For 12 iridium vacancies, the outward shift of the neighbours, density of states near the Fermi level and defect formation energy were calculated with the unnamed plane-wave code at the PBEsol level. The results are given in the table.

| crystal | crystal structure | defect | mean outward shift of neighbours (Å) | DOS within 0.4 eV of the Fermi level (states/eV per atom) | defect formation energy (eV) |
|---|---|---|---|---|---|
| Pt7Ir | Cmmm | Ir vacancy, cell of 31 atoms | -0.034 | 1.44 | 0.85 |
| TaCo4Ir | F-43m | Ir vacancy, cell of 23 atoms | -0.002 | 1.37 | 3.18 |
| CuIr | R-3m | Ir vacancy, cell of 31 atoms | -0.031 | 0.98 | 1.99 |
| IrMo | R-3m | Ir vacancy, cell of 31 atoms | -0.009 | 0.86 | 3.49 |
| RhIrO4 | Cmmm | Ir vacancy, cell of 23 atoms | 0.095 | 0.62 | 4.38 |
| BaIr2O6 | P-31m | Ir vacancy, cell of 26 atoms | 0.335 | 0.62 | 3.69 |
| ThIr2Si2 | P4/nmm | Ir vacancy (4-fold site), cell of 29 atoms | -0.060 | 0.54 | 2.78 |
| Ti2PdIrSi4 | Pm | Ir vacancy, cell of 31 atoms | -0.166 | 0.51 | 2.02 |
| Sc4Ir7Si6 | Im-3m | Ir vacancy (6-fold site), cell of 33 atoms | 0.059 | 0.48 | 5.50 |
| Zr2PtIr3Si4 | P-4m2 | Ir vacancy (5-fold site), cell of 39 atoms | -0.253 | 0.39 | 2.31 |
| AgIrSi2 | Pmn2_1 | Ir vacancy, cell of 31 atoms | -0.046 | 0.32 | 1.80 |
| Pd2PtIrSi4 | Pm | Ir vacancy, cell of 31 atoms | -0.070 | 0.22 | 2.44 |

A tendency is observed for the outward shift of the neighbours to be larger where the defect formation energy is higher. Not every pair fits. For the Ir vacancy in Zr2PtIr3Si4 the defect formation energy is 2.31 eV and the outward shift of the neighbours is -0.253 Å. For the Ir vacancy in Pt7Ir they are 0.85 eV and -0.034 Å. The outward shift of the neighbours of the Ir vacancy in Zr2PtIr3Si4 is smaller, although its defect formation energy is higher. Averaged over the 6 crystals that contain silicon, the outward shift of the neighbours is -0.089 Å. For the remaining crystals, the average is 0.059 Å. The outward shift of the neighbours ranges from -0.253 Å for the Ir vacancy in Zr2PtIr3Si4 to 0.335 Å for the Ir vacancy in BaIr2O6. The defects are treated as neutral, and their energies refer to atoms exchanged with the pure elements.